**Values of density and mean nearest-neighbour distance for crystals of three elements**

This table covers 10 crystals of three elements. For each it gives density and mean nearest-neighbour distance, as calculated with PBE using VASP.

```
crystal   structure  density (g/cm³)  mean nearest-neighbour distance (Å)
SrAl3Ga        Cmme            3.545                               2.8032
VMnB8          P2/m            4.277                               1.8047
SiGe2C        P-4m2            4.523                               2.1749
GaAlN2       Pca2_1            4.628                               1.9147
ZrTi5N6        C2/m            5.698                               2.1052
AlNiCu        I-4m2            5.731                               2.4130
ZrSnH4         R-3m            6.092                               2.0951
InAlSb2        Pmm2            6.141                               2.9528
Ta2Ge2O7      Fd-3m            7.082                               2.0659
Hf6TaB7        C2/m           11.414                               2.3735
```

Sorting these crystals by mean nearest-neighbour distance gives no clear order in density. InAlSb2 has the largest mean nearest-neighbour distance in the table, 2.9528 Å. VMnB8 has the smallest mean nearest-neighbour distance, 1.8047 Å.